### Calculated effective hole mass and band gap of crystals that contain aluminium

Calculated values of effective hole mass and band gap for 9 crystals that contain aluminium are collected in the table. The calculations used optB88-vdW in CP2K 2026.2. The crystal structures were relaxed beforehand with another method, PBEsol.

```
crystal     structure  hole mass (mₑ)  band gap (eV)
Al2GaAs3         Imm2            0.19          1.365
Al5InSb6         P31m            0.19          0.978
Al5Sb3As2       I-4m2            0.20          0.924
Al5As2P3        I-4m2            0.34          1.669
Li2AlGaTe4        I-4            0.37          1.848
Al6P5N           P31m            0.45          1.654
Sc3AlInN5        Imm2            0.47          1.106
Al3P2N         Cmc2_1            0.64          2.079
KAlSiO4          P6_3            1.98          4.501
```

- On the whole, the crystals with a larger band gap are also those with a larger effective hole mass, with some exceptions.
- Against the trend, the effective hole mass of Al5As2P3 (0.34 mₑ) is smaller than that of Sc3AlInN5 (0.47 mₑ), even though the band gap of Al5As2P3 is larger, 1.669 eV against 1.106 eV.
- At the top of the range, KAlSiO4 reaches a band gap of 4.501 eV. At the bottom stands Al5Sb3As2 with 0.924 eV.